## On the surface energy, electron affinity, minimum direct gap and ionisation energy of films that contain hydrogen

The table below lists the surface energy, electron affinity, minimum direct gap and ionisation energy of 15 films that contain hydrogen, all calculated at the PBE level with Quantum ESPRESSO 7.5.

| crystal | crystal structure | film | surface energy (J/m²) | electron affinity (eV) | minimum direct gap (eV) | ionisation energy (eV) |
|---|---|---|---|---|---|---|
| ScH2Cl(11-20) | P6/mmm | 7.1 Å | 0.408 | 4.3 | 1.162 | 5.43 |
| AlH3(010) | Pnnm | 7.4 Å | 0.254 | 4.0 | 2.943 | 6.95 |
| MgH2(100) | rutile | 6.8 Å | 0.547 | 2.7 | 3.491 | 5.96 |
| AlHO2(110) | Pnma | 4.1 Å | 1.096 | 2.6 | 3.961 | 6.59 |
| BaSrH4(101) | P4/mmm | 7.1 Å | 0.248 | 2.2 | 2.171 | 4.21 |
| Li2HIO(001) | Pnma | 9.9 Å | 0.193 | 2.0 | 3.722 | 5.75 |
| LaH3(110) | Fm-3m | 9.8 Å | 0.756 | 1.7 | 0.735 | 2.47 |
| LiHF2(11-20) | R-3m | 9.1 Å | 0.250 | 1.3 | 7.453 | 8.75 |
| Ca2HN(11-20) | P-3m1 | 3.5 Å | 0.638 | 1.3 | 0.276 | 1.54 |
| CaHF(110) | half-Heusler | 7.7 Å | 0.530 | 1.0 | 4.189 | 4.96 |
| Na3HF2(100) | C2/m | 10.0 Å | 0.520 | 1.0 | 3.618 | 4.51 |
| NaH(001) | rock salt | 21.6 Å | 0.201 | 0.9 | 3.744 | 4.21 |
| CsRbH2(11-20) | R-3m | 4.4 Å | 0.172 | 0.9 | 2.331 | 3.21 |
| Rb5H4Cl(001) | I4/mmm | 6.2 Å | 0.098 | 0.8 | 2.782 | 3.62 |
| CsH(110) | CsCl type | 21.8 Å | 0.152 | 0.8 | 2.695 | 2.88 |

There is a general tendency for the ionisation energy to be higher in those crystals whose minimum direct gap is larger. Compare CaHF(110) with AlH3(010): the minimum direct gap is larger for CaHF(110) (4.189 eV, against 2.943 eV), whereas the ionisation energy is lower (4.96 eV, against 6.95 eV).